# Table of work function and surface energy for films that contain copper

Here we look at 12 films that contain copper. The table shows their work function and surface energy. We calculated these values with PBEsol, using GPAW.

```
crystal,crystal structure,film,work function (eV),surface energy (J/m²)
TiNbCu4(110),Amm2,5.7 Å,4.026,2.200
LaGa3Cu(100),I4mm,4.2 Å,4.081,1.223
CuBi2(101),I4/mcm,11.0 Å,4.085,0.408
Al2CuAg(110),P4mm,7.9 Å,4.403,1.189
MgCu2O3(100),Pmmn,6.0 Å,4.468,1.026
NiCu3(010),C2/m,5.0 Å,4.471,2.119
Ga2Cu(110),antifluorite,4.1 Å,4.487,1.033
CoNiCu(100),Imm2,6.2 Å,4.577,2.492
Cu2Sb(100),P4/nmm,9.9 Å,4.626,0.973
Al3Cu2Ir(100),Cmmm,8.4 Å,4.680,1.380
CoCu3(110),P4/mmm,5.2 Å,4.681,2.037
Cu2Pt(100),I4/mmm,5.5 Å,5.280,2.001
```

Next, compare the work function with the surface energy. In this table, the two show no clear relation. Compare CoNiCu(100) and Cu2Sb(100). Their work function is almost the same, 4.577 eV and 4.626 eV. Their surface energy is clearly different, 2.492 J/m² and 0.973 J/m². Let us start with the work function. Cu2Pt(100) has the largest work function in the table, at 5.280 eV. TiNbCu4(110) has the smallest, at 4.026 eV.